Below are the band gap, ionisation energy and electron affinity for 14 films that contain oxygen. All values were calculated with HSE06 using the unnamed plane-wave code. The crystal structures were relaxed beforehand with r2SCAN, a different method from the one used for these values.

| crystal | crystal structure | film | band gap (eV) | ionisation energy (eV) | electron affinity (eV) |
|---|---|---|---|---|---|
| Sr2Ca2BiSbO(100) | I4mm | 9.5 Å | 0.43 | 2.8 | 2.4 |
| LiNbO2(11-20) | P6_3/mmc | 5.7 Å | 0.67 | 3.0 | 2.4 |
| AuO(001) | C2/c | 5.1 Å | 0.77 | 6.5 | 5.7 |
| Ba2Sr2P2O(100) | I4/mmm | 4.8 Å | 1.13 | 2.5 | 1.3 |
| WO3(11-20) | P6/mmm | 12.4 Å | 1.86 | 8.1 | 6.2 |
| NaCoO2(11-20) | R-3m | 7.2 Å | 2.29 | 4.7 | 2.5 |
| NbVO5(010) | Cm | 5.5 Å | 3.31 | 7.6 | 4.3 |
| Th2CeO6(001) | Immm | 11.7 Å | 3.33 | 5.3 | 1.9 |
| TaCrO4(110) | I4_1md | 7.0 Å | 3.59 | 8.1 | 4.5 |
| ZrTiO4(100) | Pmma | 5.8 Å | 3.80 | 7.4 | 3.6 |
| La3LuO6(010) | Cm | 3.8 Å | 3.85 | 5.0 | 1.1 |
| LuVO4(110) | I4_1/amd | 10.0 Å | 4.24 | 8.7 | 4.4 |
| ZrO2(101) | P4_2/nmc | 5.9 Å | 5.22 | 7.6 | 2.4 |
| HfO2(110) | P4_2/mnm | 13.8 Å | 5.36 | 8.4 | 3.1 |

The electron affinity ranges from 1.1 eV for La3LuO6(010) to 6.2 eV for WO3(11-20). On the whole, the electron affinity is larger where the ionisation energy is higher. HfO2(110) goes against this tendency. Its ionisation energy is higher than that of AuO(001) (8.4 eV against 6.5 eV), yet its electron affinity, 3.1 eV, is smaller than the 5.7 eV of AuO(001). Likewise, La3LuO6(010) does not fit the pattern when set beside Sr2Ca2BiSbO(100). Its ionisation energy is higher (5.0 eV against 2.8 eV), yet the electron affinity of La3LuO6(010) is smaller than that of Sr2Ca2BiSbO(100), 1.1 eV against 2.4 eV.